### Computed values of formation energy and volume per atom for crystals of two elements

The table lists the formation energy and volume per atom of 12 crystals of two elements, calculated with SCAN in VASP.

```
crystal     structure  formation energy (eV/atom)  volume per atom (Å³)
PdSn4            Ccce                     -0.2029                 23.91
NbAg             Cmmm                      0.2467                 17.43
TiGe        rock salt                     -0.5657                 16.90
Ta2Co    antifluorite                      0.2477                 16.85
Al3Ru2          P-3m1                     -0.5951                 15.07
CaCu5          P6/mmm                     -0.1281                 14.51
VS          NiAs type                     -0.9787                 13.15
ZnN       zinc blende                      0.5048                 11.58
FeCo3            Cmmm                     -0.0694                 10.96
FeCo3          P4/mmm                     -0.0516                 10.87
MoN             P-62m                     -0.2784                 10.78
TaN         rock salt                     -0.8959                 10.52
```

PdSn4 has the largest volume per atom in the table, 23.91 Å³. The smallest value, 10.52 Å³, belongs to TaN. No clear relation between the volume per atom and the formation energy is apparent in the table.